Elastic constant C13 and elastic constant C12 of crystals that contain silicon from calculation

The table below collects the calculated elastic constant C13 and elastic constant C12 of 14 crystals that contain silicon, obtained with PET-MAD-S 1.6+D3(BJ) in UPET 0.3.1.

```
crystal,structure,C13 (GPa),C12 (GPa)
SiGe5N8,R-3m,83,133
Hf3Si3N8,P-6,77,131
ZnSiN2,P3m1,89,127
TiSiC2,P6_3mc,124,115
Ru4SiGe3,R3,93,111
Si4SnC5,R3m,62,108
Hf3Si3N8,R3,89,93
Ti2PdPtSiGe,P-4m2,128,92
SiPbC2,P3m1,55,80
HfSiSe,P4/nmm,72,71
Si4PbC5,I-4m2,121,30
SiPbP2,R3m,3,26
Si4GeC5,I-4m2,128,17
SiSe2,I-42d,29,3
```

In this table the elastic constant C12 and the elastic constant C13 show no clear relation. For the 4 crystals that contain nitrogen, the elastic constant C12 averages 121 GPa, whereas the other crystals average 65 GPa.